## Crystals that contain silicon: maximum zone-centre phonon frequency without LO shift, minimum optical phonon frequency and shear modulus

Calculated maximum zone-centre phonon frequency without LO shift, minimum optical phonon frequency and shear modulus of 9 crystals that contain silicon are given below. Method: PET-MAD-S 1.6. Program: UPET 0.3.1. Mean atomic masses are taken from the formulas, not from the calculations.

| crystal | max. phonon at Γ, no LO shift (cm⁻¹) | mean atomic mass (u) | min. optical phonon at Γ (cm⁻¹) | shear modulus (GPa) |
|---|---|---|---|---|
| VMoSi3Ge (Amm2) | 378 | 50.63 | 180 | 158 |
| TaSi7C8 (R3m) | 892 | 29.60 | 72 | 152 |
| WSiGe2O8 (Cmm2) | 836 | 40.43 | 164 | 135 |
| TiNbSi3Ge (C2) | 381 | 49.61 | 152 | 116 |
| HfNb3Si4 (Pm) | 454 | 71.19 | 135 | 109 |
| Ti4Pd3PtSi8 (Pm) | 477 | 58.16 | 56 | 52 |
| SiSnPb (Pm) | 415 | 118.00 | 27 | 22 |
| Si2Ge3Pb5 (Cm) | 342 | 131.01 | 34 | 22 |
| Na2HgSiTeSe3 (Cm) | 436 | 79.90 | 35 | 11 |

Shear modulus: maximum 158 GPa (VMoSi3Ge), minimum 11 GPa (Na2HgSiTeSe3). The table shows a tendency toward a higher shear modulus in crystals with a higher minimum optical phonon frequency. The tendency does not hold for TiNbSi3Ge and TaSi7C8. Although the minimum optical phonon frequency of TiNbSi3Ge (152 cm⁻¹) is higher than that of TaSi7C8 (72 cm⁻¹), its shear modulus (116 GPa) is lower than that of TaSi7C8 (152 GPa).